This page lists the minimum optical phonon frequency and mean nearest-neighbour distance of 18 crystals of space group I-4m2. I calculated all values with PBEsol in VASP.

| crystal | min. optical phonon at Γ (cm⁻¹) | mean nearest-neighbour distance (Å) |
|---|---|---|
| TaAlO4 | 173 | 1.935 |
| BaMgAl3 | 108 | 2.876 |
| Cu2PtRh | 140 | 2.637 |
| Hg3Se2S | 20 | 2.610 |
| ScNbO4 | −43 | 1.986 |
| AlIn2AsN2 | 60 | 2.149 |
| B3AsP2 | 209 | 1.981 |
| Ga2InBi2As | 16 | 2.659 |
| Hf2WSiO8 | −76 | 1.820 |
| AlCuAu2 | 84 | 2.688 |
| CaLiGaP2 | 87 | 2.574 |
| Cd5TeSe2S2 | 29 | 2.606 |
| Zr2TiSiO8 | 107 | 1.785 |
| InB2P3 | 83 | 2.088 |
| AlB2PN2 | 277 | 1.766 |
| Zn3Se2S | 61 | 2.387 |
| NaLiZnS2 | 45 | 2.534 |
| Si9Sn | 68 | 2.383 |

Mean nearest-neighbour distance does not follow minimum optical phonon frequency in any obvious way in these data.

In the phonon table, a negative frequency stands for an imaginary one. Where one appears, the structure is not stable in this form.